The table below lists the distance to the site's neighbours and change in volume per atom of 9 point defects in crystals that contain germanium, all calculated with PET-OMat-S in UPET.

| crystal | crystal structure | defect | mean distance to neighbours (Å) | change in volume (%) |
|---|---|---|---|---|
| SiGe | P3m1 | Mn-doped, cell of 48 atoms | 2.441 | 0.323 |
| Nb3Ge | Pm-3n | Sb-doped, cell of 32 atoms | 2.954 | 1.159 |
| SiGe9 | R3m | P-doped, cell of 40 atoms | 2.475 | 0.173 |
| SiGe3O8 | P2/m | 12.5% N | 1.900 | 1.681 |
| Ge | P6_3/mmc | 12.5% In | 2.673 | 5.522 |
| SiGe2Sn | P3m1 | Bi-doped, cell of 32 atoms | 2.752 | 1.182 |
| Mg6SiGe2 | Immm | 12.5% Sb | 2.928 | 1.771 |
| Si4Ge | Imma | Bi-doped, cell of 30 atoms | 2.660 | 2.314 |
| Si5Ge3 | P-43m | 5% In | 2.561 | 2.156 |

We looked for a connection between the change in volume per atom and the distance to the site's neighbours in these data, but there is no clear one. Looking down the distance to the site's neighbours column, the largest value belongs to Sb-doped Nb3Ge (2.954 Å) and the smallest to SiGe3O8 with 12.5% N (1.900 Å).